Table of elastic constant C11, mean nearest-neighbour distance and Debye temperature for crystals that contain aluminium

The table lists elastic constant C11, mean nearest-neighbour distance and Debye temperature for 7 crystals that contain aluminium. All values were calculated with CHGNet 0.3.0 in the chgnet package.

```
crystal,structure,C11 (GPa),mean nearest-neighbour distance (Å),elastic Debye temperature (K)
Al2O3,R-3c,399.72,1.8756,880
LaAl2,cubic Laves,83.14,3.0439,189
AlCo,CsCl type,225.39,2.4718,445
AlRu,CsCl type,263.58,2.5969,340
AlRh,CsCl type,188.29,2.6025,333
AlIr,CsCl type,282.22,2.6124,296
La2ScAlO6,P4/mmm,294.20,2.0872,508
```

The elastic constant C11 and the mean nearest-neighbour distance tend to run opposite. A higher elastic constant C11 usually comes with a smaller mean nearest-neighbour distance. An exception is AlIr. It has a higher elastic constant C11 than AlCo (282.22 GPa and 225.39 GPa), yet a larger mean nearest-neighbour distance (2.6124 Å and 2.4718 Å). Al2O3 has the highest elastic constant C11 in the table, 399.72 GPa. LaAl2 has the lowest elastic constant C11, 83.14 GPa. The series AlCo 225.39 GPa, AlRh 188.29 GPa, AlIr 282.22 GPa changes one element down a group. The elastic constant C11 neither rises nor falls all the way.